Calculations with RPBE in SIESTA gave the elastic constant C33 and elastic constant C13 shown here for 6 crystals that contain germanium. Unlike the other quantities, the mean atomic mass requires no calculation beyond the formula.

```
crystal,structure,C33 (GPa),mean atomic mass (u),C13 (GPa)
MgGeN2,P3m1,242.89,31.2,48.87
CdGeN2,P3m1,248.74,53.3,59.18
SiGe2Sn,P-4m2,90.81,73.0,32.49
ZrGe2Sn,P-4m2,67.12,88.8,41.83
NbGe2Sn,P-4m2,64.25,89.2,45.84
Ge2SnPb,P-4m2,56.57,117.8,25.84
```

The table shows a tendency for the elastic constant C33 to be higher in crystals whose elastic constant C13 is higher. An exception is NbGe2Sn: its elastic constant C13 is higher than that of SiGe2Sn (45.84 GPa against 32.49 GPa), but its elastic constant C33 is lower (64.25 GPa against 90.81 GPa).